Formation energy, band gap, lattice parameter a and lattice parameter b of crystals of space group P-1 that contain arsenic

The table lists the formation energy, band gap, lattice parameter a and lattice parameter b of 6 crystals of space group P-1 that contain arsenic, all calculated with PBE in the unnamed plane-wave code.

```
crystal,formation energy (eV/atom),band gap (eV),a (Å),b (Å)
LaMnCuIr2As12,-0.349,0.00,7.4150,7.46
LaMnCrIr2As12,-0.434,0.00,7.4108,7.43
LaMnFeIr2As12,-0.482,0.38,7.3600,7.36
Li2BiAsCl12,-0.784,0.45,6.4781,6.83
In2AsO5,-1.366,1.60,5.4096,6.58
Li2BiAsF12,-2.268,2.83,5.3509,5.53
```

The order of the crystals by lattice parameter a is the same as their order by formation energy, for every one of them. In2AsO5 and Li2BiAsF12 have nearly the same lattice parameter a, 5.4096 Å and 5.3509 Å, but clearly different formation energies, -1.366 eV/atom and -2.268 eV/atom.

With PBE, band gaps generally come out smaller than measured, so these values should be read with that in mind.